### Calculated maximum shift of a host atom and defect formation energy for point defects in crystals that contain tellurium

Below you find the maximum shift of a host atom and defect formation energy for 7 point defects in crystals that contain tellurium. The numbers are calculated values. We used PET-OMat-S+D3(BJ) in UPET.

```
crystal      crystal structure                                                                defect  max. shift of a host atom (Å)  defect formation energy (eV)
Mo2Te2SeS                 P3m1                     Se-on-Te antisite (site 1 of 2), cell of 24 atoms                           0.03                          -0.7
BiSb5Te6Se3                 Cm                     Te-on-Sb antisite (site 2 of 5), cell of 30 atoms                           0.13                           0.8
Sb2Te3                    R-3m  Sb vacancy, +2% biaxial strain in the (0001) plane, cell of 34 atoms                           0.16                           0.8
Mo4TeSeS6                   Cm                            Mo vacancy (site 4 of 4), cell of 23 atoms                           0.36                           4.9
Bi4Te3S3                    Cm                           Te vacancy (next to 6 Bi), cell of 29 atoms                           0.39                           1.7
BiSb3Te5Se                  Cm                                     Sb interstitial, cell of 31 atoms                           0.87                           1.6
Sb6Te8S                   C2/m                                     Te interstitial, cell of 31 atoms                           1.45                           1.9
```

Of all crystals here, the Te interstitial in Sb6Te8S has the largest maximum shift of a host atom: 1.45 Å. The Se-on-Te antisite in Mo2Te2SeS has the smallest maximum shift of a host atom: 0.03 Å. Crystals with a higher defect formation energy tend to have a larger maximum shift of a host atom as well. The tendency does not always hold. For the Mo vacancy in Mo4TeSeS6 the defect formation energy is 4.9 eV, for the Sb interstitial in BiSb3Te5Se it is 1.6 eV. The maximum shift of a host atom of the Mo vacancy in Mo4TeSeS6 is 0.36 Å, which is smaller than the 0.87 Å of the Sb interstitial in BiSb3Te5Se.